What follows is a table of mean nearest-neighbour distance and surface energy for 11 films that contain barium, computed with PET-MAD-S 1.6 in UPET.

```
crystal,crystal structure,film,mean nearest-neighbour distance (Å),surface energy (J/m²)
BaSrF4(100),P4/nmm,6.3 Å,2.5124,0.595
BaPtSb(11-20),P-6m2,11.5 Å,2.8777,0.780
BaCdAsF(100),P4/nmm,4.4 Å,2.5739,0.633
BaMg2(10-10),P6_3/mmc,17.0 Å,3.3672,0.476
BaAgSeF(100),P4/nmm,8.6 Å,2.6045,0.646
BaN2(010),C2/c,4.4 Å,1.7042,0.719
BaIn4(100),I4/mmm,7.4 Å,3.1069,0.586
BaS(110),rock salt,9.1 Å,3.0416,0.724
Ba3BiN(10-10),P6_3/mmc,13.5 Å,2.8769,0.416
Ba4P2O(110),Cmce,16.2 Å,2.8214,0.618
BaZn2As2(101),I4/mmm,11.7 Å,2.6642,0.646
```

The surface energy is highest for BaPtSb(11-20) (0.780 J/m²) and lowest for Ba3BiN(10-10) (0.416 J/m²). I could not find any clear connection between the surface energy and the mean nearest-neighbour distance in these crystals. With a surface energy of 0.719 J/m², BaN2(010) is very close to BaS(110) at 0.724 J/m². Even so, the mean nearest-neighbour distance of BaN2(010) is 1.7042 Å, clearly apart from the 3.0416 Å of BaS(110).